## The shear modulus, transverse speed of sound and minimum optical phonon frequency of crystals that contain zinc from calculation

For 12 crystals that contain zinc, the table gives the shear modulus, transverse speed of sound and minimum optical phonon frequency as calculated with SevenNet-0 in SevenNet.

```
crystal      structure  shear modulus (GPa)  transverse speed of sound (km/s)  min. optical phonon at Γ (cm⁻¹)
Mg2ZnCd2Te5        R3m                 11.5                              1.55                             21.4
Mg3Zn2CdTe6         Pm                 11.7                              1.61                             32.0
Zn2SiSnAs4        Ama2                 13.9                              1.69                             44.7
Zn5Te4Se           R3m                 16.5                              1.75                             27.8
ZnAgPO4            I-4                 17.9                              2.01                             49.4
Zn2Be2SeS3        P3m1                 33.5                              3.01                             60.8
CaZnO2        I4_1/amd                 48.1                              3.20                           −117.4
ZnGe2O5            P-1                 50.1                              3.03                             94.0
TaZn2N3           C2/m                 52.2                              2.37                             32.5
HfZnO3             R3c                 71.8                              2.96                             77.6
Zn2SiGeN4           Pc                 92.3                              4.14                            129.3
ZnSiO3            Pnma                119.9                              4.67                            113.3
```

In the table, the highest minimum optical phonon frequency belongs to Zn2SiGeN4 (129.3 cm⁻¹) and the lowest minimum optical phonon frequency to CaZnO2 (−117.4 cm⁻¹). Crystals with a higher minimum optical phonon frequency tend to have a higher shear modulus. Against this tendency, Zn2SiSnAs4 has a higher minimum optical phonon frequency than CaZnO2 (44.7 cm⁻¹ and −117.4 cm⁻¹) and still a lower shear modulus (13.9 GPa and 48.1 GPa). Zn2Be2SeS3 and TaZn2N3 also run counter to the trend, with minimum optical phonon frequency values of 60.8 cm⁻¹ and 32.5 cm⁻¹ but shear modulus values of 33.5 GPa and 52.2 GPa, respectively, i.e., a higher minimum optical phonon frequency but a lower shear modulus for Zn2Be2SeS3. The mean minimum optical phonon frequency is 95.8 cm⁻¹ for the 3 crystals that contain silicon and 30.9 cm⁻¹ for the others.

Phonon frequencies below zero in this table are imaginary frequencies. They indicate that the structure is not stable in this form. These results say nothing about whether each crystal can be made, and some of them have only been proposed on paper.